For 11 crystals of space group P4/mmm, the minimum direct gaps below were calculated with PBEsol in ABINIT 10.8.3. Unlike the other columns, the mean atomic mass follows directly from the formula.

```
crystal	mean atomic mass (u)	minimum direct gap (eV)
LuBi2ClO4	86.5	1.43
Rb2PtCl4	72.5	1.89
Ag4BN2Cl	63.2	0.19
Sc2BiIO4	61.2	2.24
LuSc2BiO6	57.0	1.32
KLaSn2O6	51.1	2.01
KYSn2O6	46.1	2.20
KScSn2O6	41.7	2.23
LuYAl2O6	41.4	3.58
Sr2ScNbO6	40.9	0.91
Ca6TeCN2	40.8	0.29
```

Across these entries, minimum direct gap and mean atomic mass vary without a clear connection. The largest minimum direct gap belongs to LuYAl2O6, the smallest to Ag4BN2Cl. The minimum direct gap averages 1.99 eV over the 8 crystals that contain oxygen and 0.79 eV over all others. These results do not establish that each crystal can be made, and some of them exist only on paper.